The table holds minimum direct gap and effective hole mass for 6 crystals of two elements. The values come from mTASK calculations run in VASP 6.6.1. The geometries come from a prior relaxation with r2SCAN+D3(BJ). The mean atomic mass is not a calculated result. It follows from the formula.

\begin{tabular}{lrrr}
\hline
crystal & minimum direct gap (eV) & hole mass (mₑ) & mean atomic mass (u) \\
\hline
CO2 (Pnma) & 10.0 & 4.09 & 15 \\
SnF4 (C2/c) & 4.9 & 2.00 & 39 \\
CS2 (Pnma) & 4.2 & 1.83 & 25 \\
Se2C (Pnma) & 3.3 & 1.34 & 57 \\
SnO (Pmn2\_1) & 3.2 & 0.70 & 67 \\
Te2C (Pnma) & 1.7 & 0.70 & 89 \\
\hline
\end{tabular}

Where the effective hole mass is larger, the minimum direct gap is mostly larger too.